The table lists 10 crystals that contain barium. For each one it gives the volume per atom and formation energy. All values were calculated with MACE-MPA-0 in MACE.

| crystal | volume per atom (Å³) | formation energy (eV/atom) |
|---|---|---|
| Ba2GeTe2Se2 (P2_1/m) | 35.20 | −1.25 |
| BaTiGe (P4/nmm) | 32.70 | −0.45 |
| BaBiO3 (C2/m) | 17.19 | −1.98 |
| Ba2Zn3PbO6 (C2) | 17.17 | −1.85 |
| Ba2LaAg3O7 (Pmmm) | 16.40 | −1.65 |
| Ba2ZrPbO6 (I4/m) | 15.85 | −2.63 |
| BaZrNbPbO6 (P4_2/mmc) | 14.66 | −2.72 |
| BaSc2SnO6 (R32) | 14.05 | −2.77 |
| BaSrTi2O6 (P4mm) | 12.84 | −3.26 |
| BaSr2Ti3O9 (Cmmm) | 12.54 | −3.27 |

The formation energy spans from −3.27 eV/atom for BaSr2Ti3O9 to −0.45 eV/atom for BaTiGe. Crystals with a larger volume per atom tend to have a higher formation energy as well. The trend is not strict. For BaBiO3 the volume per atom is 17.19 Å³, for Ba2LaAg3O7 it is 16.40 Å³. So BaBiO3 has the larger volume per atom. But the formation energy of BaBiO3 (−1.98 eV/atom) is lower than that of Ba2LaAg3O7 (−1.65 eV/atom).